For 9 crystals that contain vanadium, the volume per atom and formation energy were calculated in VASP 6.6.1 with PBE. The results are tabulated here.

| crystal | volume per atom (Å³) | formation energy (eV/atom) |
|---|---|---|
| HfV2Sn3 (Cmcm) | 20.21 | 0.047 |
| V2Al3Ag9 (P-3m1) | 18.78 | 0.176 |
| V4SiSb2 (I4/mcm) | 16.31 | -0.306 |
| V2AlCu (P3m1) | 13.68 | 0.039 |
| NbVSiC (P4/mmm) | 13.01 | 0.024 |
| V3Al2NiB (Fd-3m) | 12.45 | -0.426 |
| VCo2NiSi2 (Pmn2_1) | 11.69 | -0.476 |
| Nb3VB4 (Pm) | 10.94 | -0.776 |
| V2FeC2 (Pnnm) | 8.96 | -0.114 |

V2Al3Ag9 has the highest formation energy in the table (0.176 eV/atom), and Nb3VB4 has the lowest formation energy (-0.776 eV/atom). In most cases, the volume per atom is larger where the formation energy is higher. One case against the trend: for NbVSiC the formation energy is 0.024 eV/atom and the volume per atom is 13.01 Å³, for V4SiSb2 the formation energy is -0.306 eV/atom and the volume per atom is 16.31 Å³. The higher formation energy here comes with the smaller volume per atom. The same holds for V2FeC2 against V3Al2NiB: formation energy -0.114 eV/atom against -0.426 eV/atom, hence higher for V2FeC2, while the volume per atom of V2FeC2 (8.96 Å³) is smaller than the 12.45 Å³ of V3Al2NiB.